Fermi velocity, formation energy and volume per atom of crystals of space group R3m

Here we look at 12 crystals of space group R3m. Their Fermi velocity, formation energy and volume per atom were calculated in VASP with PBE, and the table below shows the results. The mean atomic mass is included for comparison. It follows from the formula rather than from any calculation.

```
crystal	mean atomic mass (u)	mean Fermi velocity (×10⁵ m/s)	formation energy (eV/atom)	volume per atom (Å³)
CrCuAsI	79	2.1	0.10	22.87
CdNiSe2	82	3.1	-0.27	24.05
SiGe2Pb	95	6.0	0.24	27.25
CoNi2Pt	93	2.9	0.03	12.41
GeSnPb2	151	5.9	0.22	36.63
ZnSnBiSb	129	8.4	0.11	28.28
HgPbBiAs	173	4.2	0.18	36.90
Ag2HN	58	2.1	0.66	13.77
Ni2PBr	57	2.8	-0.05	18.43
FeAuSe2	103	2.2	0.01	24.01
CdSnSb2	119	4.3	0.00	36.32
Fe2CoNi	57	2.3	0.06	11.39
```

Averaged over the 3 crystals that contain tin, the Fermi velocity comes to 6.2 ×10⁵ m/s, compared with 3.1 ×10⁵ m/s for the rest of the table. If you plot the Fermi velocity against the volume per atom, most points follow a rising trend, so a larger volume per atom usually means a higher Fermi velocity.

Contrary to this tendency, CrCuAsI has a larger volume per atom than CoNi2Pt (22.87 Å³ against 12.41 Å³), while its Fermi velocity is lower (2.1 ×10⁵ m/s against 2.9 ×10⁵ m/s). A further exception is HgPbBiAs. Its volume per atom of 36.90 Å³ is larger than that of SiGe2Pb, which has 27.25 Å³, but its Fermi velocity is lower, at 4.2 ×10⁵ m/s compared with 6.0 ×10⁵ m/s.